This table covers 7 crystals that contain bromine. For each of them it gives the maximum zone-centre phonon frequency without LO shift, minimum optical phonon frequency and mean nearest-neighbour distance. The values come from PBE+D3(BJ) calculations run in GPAW.

| crystal | max. phonon at Γ, no LO shift (cm⁻¹) | min. optical phonon at Γ (cm⁻¹) | mean nearest-neighbour distance (Å) |
|---|---|---|---|
| TiBrN (Pmmn) | 645.5 | 70 | 2.2002 |
| BeBr2 (Ibam) | 593.5 | 49 | 2.1940 |
| Zn2PBr (R3m) | 355.8 | 48 | 2.3606 |
| VSbBr8 (P2) | 295.4 | -33 | 2.4832 |
| TaGaAs2Br2 (Pm) | 266.8 | 41 | 2.5944 |
| ZrAsBr (P3m1) | 260.6 | 95 | 2.6821 |
| AuBr (P4_2/ncm) | 242.4 | 21 | 2.5052 |

The largest mean nearest-neighbour distance in the table belongs to ZrAsBr, with 2.6821 Å. The smallest belongs to BeBr2, with 2.1940 Å. Where the mean nearest-neighbour distance is larger, the maximum zone-centre phonon frequency without LO shift is mostly lower. TiBrN does not fit this pattern when set beside BeBr2. Its mean nearest-neighbour distance is larger, 2.2002 Å against 2.1940 Å. Its maximum zone-centre phonon frequency without LO shift is higher, 645.5 cm⁻¹ against 593.5 cm⁻¹. Negative entries in the phonon table stand for imaginary frequencies. An imaginary frequency means that the structure is not stable in this form.